### Calculated effective electron mass and band gap for crystals that contain oxygen

The following effective electron mass and band gap of 12 crystals that contain oxygen were calculated with GPAW 26.7.0 at the PBE+D3(BJ) level.

```
crystal                    electron mass (mₑ)  band gap (eV)
ZrV2H2O6 (P-3m1)                        1.536            2.6
MgCd2Sn3O6 (P4mm)                       1.214            0.4
WMo3O8 (P-6m2)                          0.657            0.5
NaNbSb2O6 (P4mm)                        0.575            0.7
LaAlO3 (cubic perovskite)               0.560            3.5
LiHO (Pmc2_1)                           0.553            4.7
BaO (rock salt)                         0.483            2.0
Cd3Pb5O8 (Imm2)                         0.473            1.3
BaO (P4/nmm)                            0.414            3.3
ZrCdBr2O2 (P4mm)                        0.408            1.4
MgSn3O4 (Pmm2)                          0.408            0.4
MgGeO3 (P4mm)                           0.235            1.3
```

The mean band gap is 0.7 eV for the 3 crystals that contain magnesium and 2.2 eV for all others. Sorting by band gap does not bring the effective electron masses into any clear order.